The table below lists lattice parameter c and minimum optical phonon frequency for 12 crystals with the wurtzite structure, all calculated at the PET-OMAD-S+D3(BJ) level with UPET 0.3.1.

| crystal | c (Å) | min. optical phonon at Γ (cm⁻¹) |
|---|---|---|
| BN | 4.1864 | 447.28 |
| BeO | 4.3534 | 301.08 |
| AlN | 4.9519 | 225.08 |
| GaN | 5.1569 | 131.38 |
| InN | 5.6849 | 77.86 |
| AlAs | 6.5264 | 54.11 |
| InP | 6.7512 | 50.31 |
| GaAs | 6.5181 | 46.88 |
| GaSb | 7.0155 | 36.46 |
| InAs | 6.9899 | 36.35 |
| CdSe | 6.9605 | 27.90 |
| InSb | 7.4862 | 26.74 |

The highest minimum optical phonon frequency in the table belongs to BN, at 447.28 cm⁻¹, and the lowest to InSb, at 26.74 cm⁻¹. Looking across the table, lattice parameter c tends to fall as minimum optical phonon frequency rises, although the trend is not strict. Against this trend, GaSb has a higher minimum optical phonon frequency than CdSe (36.46 cm⁻¹ and 27.90 cm⁻¹), but its lattice parameter c of 7.0155 Å is larger than the 6.9605 Å of CdSe. The 4 crystals that contain nitrogen have a mean minimum optical phonon frequency of 220.40 cm⁻¹, and the others one of 72.48 cm⁻¹.